**Calculated density of states near the Fermi level, density and net spin moment per atom for crystals that contain ruthenium**

The table lists density of states near the Fermi level, density and net spin moment per atom for 6 crystals that contain ruthenium. All values were calculated at the MS2 level with VASP 6.6.1.

\begin{tabular}{lrrr}
\hline
crystal & DOS within 0.2 eV of the Fermi level (states/eV per atom) & density (g/cm³) & net moment per atom (μB) \\
\hline
TaRuPb2O6 (P4/mmm) & 0.223 & 10.2 & 0.10 \\
SrRuS3 (cubic perovskite) & 0.583 & 4.5 & 0.49 \\
CdNi2Ru (Heusler) & 0.856 & 10.4 & 0.59 \\
SrRuO3 (cubic perovskite) & 0.223 & 6.4 & 0.40 \\
Ba2NbRuO6 (P4/mmm) & 0.204 & 7.0 & 0.11 \\
CoRuSiGe (P4mm) & 0.235 & 8.9 & 0.23 \\
\hline
\end{tabular}

Of all entries, CdNi2Ru has the largest net spin moment per atom, 0.59 μB. TaRuPb2O6 has the smallest one, 0.10 μB. Where the density of states near the Fermi level is higher, the net spin moment per atom is usually larger too. TaRuPb2O6 breaks the pattern when set beside Ba2NbRuO6. Its density of states near the Fermi level is higher (0.223 states/eV per atom against 0.204 states/eV per atom). Its net spin moment per atom, however, is smaller (0.10 μB against 0.11 μB). 3 crystals in the table contain oxygen. Their mean net spin moment per atom is 0.20 μB, compared with 0.44 μB for the remaining ones.